Results for crystals of space group I-4m2 that contain tin: band gap and maximum zone-centre phonon frequency without LO shift

We calculate the band gap and maximum zone-centre phonon frequency without LO shift of 8 crystals of space group I-4m2 that contain tin with PBEsol in GPAW, and the table below gives the results. The formula alone gives the mean atomic mass, so this column is not a calculated result.

```
crystal   mean atomic mass (u)  band gap (eV)  max. phonon at Γ, no LO shift (cm⁻¹)
GeSn                      95.7          0.000                                   240
SnBi                     163.8          0.000                                    91
Si2Ge3Sn                  65.5          0.164                                   386
Si5Sn                     43.2          0.182                                   476
Si4GeSn                   50.6          0.193                                   462
Si3GeSn2                  65.7          0.209                                   369
Si2SnC3                   35.2          1.043                                   797
SnSiO4                    35.1          2.084                                   846
```

The order by mean atomic mass is the exact reverse of the order by maximum zone-centre phonon frequency without LO shift. SnBi gives the lowest maximum zone-centre phonon frequency without LO shift we find in this table, 91 cm⁻¹, while SnSiO4 gives the highest maximum zone-centre phonon frequency without LO shift, 846 cm⁻¹.